For this exercise, 16 films that contain thallium were calculated with MACE-MPA-0 in MACE 0.3.16, and the table gives their surface energy and mean nearest-neighbour distance.

| crystal | crystal structure | film | surface energy (J/m²) | mean nearest-neighbour distance (Å) |
|---|---|---|---|---|
| Cs2TlFeF6(110) | Fm-3m | 13.3 Å | 0.24 | 2.2407 |
| KTlO(010) | C2/m | 5.4 Å | 0.31 | 2.3460 |
| TlNi2S2(100) | I4/mmm | 5.6 Å | 0.22 | 2.3896 |
| VTl2CS(11-20) | P-6m2 | 6.9 Å | 0.25 | 2.3948 |
| TlNi2Se2(101) | I4/mmm | 7.3 Å | 0.20 | 2.3971 |
| TiTl2As2S6(10-10) | P-3 | 11.4 Å | 0.21 | 2.4083 |
| AlTlAsP(11-20) | P3m1 | 6.2 Å | 0.48 | 2.4390 |
| TlAs(110) | zinc blende | 11.2 Å | 0.29 | 2.7020 |
| TlBiS2(11-20) | R-3m | 4.2 Å | 0.18 | 2.7048 |
| TlBiSe2(11-20) | R-3m | 4.3 Å | 0.20 | 2.8360 |
| TlSe(10-10) | P6_3/mmc | 4.5 Å | 0.10 | 2.9422 |
| YMgTl(10-10) | P-62m | 19.6 Å | 1.02 | 3.0195 |
| Tl3ICl2(11-20) | P-6m2 | 9.2 Å | 0.10 | 3.0670 |
| GdTl3(111) | Cu3Au type | 5.5 Å | 0.52 | 3.2765 |
| InTl(110) | Imma | 11.3 Å | 0.25 | 3.3421 |
| NaTl(110) | CsCl type | 16.3 Å | 0.26 | 3.3596 |

The largest mean nearest-neighbour distance in the table is that of NaTl(110), at 3.3596 Å. At the other end stands Cs2TlFeF6(110), with 2.2407 Å. In this table, the surface energy and the mean nearest-neighbour distance show no clear relation.